Point defects in crystals that contain germanium, calculated gap between filled and empty levels and maximum shift of a host atom

This memo covers 11 point defects in crystals that contain germanium. Their gap between filled and empty levels and maximum shift of a host atom were calculated with VASP 6.6.1 using PBEsol, and the results are tabulated below.

| crystal | crystal structure | defect | gap between filled and empty levels (eV) | max. shift of a host atom (Å) |
|---|---|---|---|---|
| Si5Ge7N16 | P1 | N vacancy (site 10 of 16), cell of 27 atoms | 0.000 | 0.24 |
| SiGeSn2O8 | Cmmm | O vacancy (next to 1 Ge and 2 Sn), cell of 23 atoms | 1.544 | 0.19 |
| Si2GeO6 | C2 | H interstitial, cell of 37 atoms | 0.540 | 0.55 |
| SiGeO4 | Cmmm | O vacancy (next to 1 Ge and 2 Si), +2% biaxial strain in the (001) plane, cell of 23 atoms | 3.009 | 0.73 |
| Si3Ge3N8 | P-6 | N-on-Ge antisite, cell of 28 atoms | 0.131 | 0.36 |
| MgZnGeO4 | Imma | Mg vacancy, cell of 27 atoms | 0.000 | 0.08 |
| MgZnGe2O6 | R3 | O vacancy (4-fold site), cell of 39 atoms | 2.352 | 0.42 |
| Si2GeSnO8 | Pmmm | O vacancy (next to 1 O, 2 Si and 1 Sn), cell of 35 atoms | 2.085 | 0.83 |
| Hf3Ge3N8 | R3 | H interstitial, cell of 29 atoms | 0.000 | 0.17 |
| HfGe5N8 | I-4 | H interstitial, cell of 29 atoms | 0.000 | 0.32 |
| Ge6Te3SeS2 | P1 | Ge-on-S antisite (site 1 of 2), cell of 24 atoms | 0.000 | 0.11 |

The maximum shift of a host atom ranges from 0.08 Å for the Mg vacancy in MgZnGeO4 to 0.83 Å for the O vacancy in Si2GeSnO8. On the whole, crystals with a larger gap between filled and empty levels also have a larger maximum shift of a host atom. Compare the O vacancy in SiGeSn2O8 with the N-on-Ge antisite in Si3Ge3N8: gap between filled and empty levels 1.544 eV against 0.131 eV, maximum shift of a host atom 0.19 Å against 0.36 Å. Here the larger gap between filled and empty levels comes with a smaller maximum shift of a host atom, contrary to the tendency. The 6 crystals that contain silicon have a mean maximum shift of a host atom of 0.48 Å, against 0.22 Å for the remainder.